## Computed values for crystals of space group Pmma that contain oxygen: band gap, density and volume per atom

For 8 crystals of space group Pmma that contain oxygen we have calculated the band gap, density and volume per atom with PBE, using CP2K, and the results are collected in the following table. Unlike the other columns, the mean atomic mass is not calculated but follows from the formula alone.

```
crystal,band gap (eV),density (g/cm³),volume per atom (Å³),mean atomic mass (u)
HfWO5,0.257,8.3,12.674,63.2
Sr2ZrHfO6,3.706,6.4,14.115,54.1
BaSrZr2O6,3.122,5.6,15.013,50.3
LaTiNO2,0.801,6.2,12.548,46.6
WSeO6,0.000,4.8,15.363,44.9
CrWO6,0.000,4.7,14.616,41.5
TiSnO4,2.572,2.3,27.244,38.4
TiSiO4,3.204,1.9,20.832,23.3
```

The density tends to run against the volume per atom. Crystals whose volume per atom is larger mostly show a lower density, though not in every case. HfWO5 is an exception: its volume per atom is larger than that of LaTiNO2 (12.674 Å³ against 12.548 Å³), yet its density is higher, 8.3 g/cm³ against 6.2 g/cm³.

One might expect HfWO5, with its larger volume per atom, to be the less dense crystal. It is the denser one because its mean atomic mass is 63.2 u, against 46.6 u for LaTiNO2, and density is this mass divided by the volume per atom. If we separate the 3 crystals that contain titanium from the rest, the mean volume per atom is 20.208 Å³ in the first group and 14.356 Å³ in the second. The largest volume per atom in the table belongs to TiSnO4 (27.244 Å³), the smallest to LaTiNO2 (12.548 Å³). Measured band gaps are usually larger than those obtained with PBE.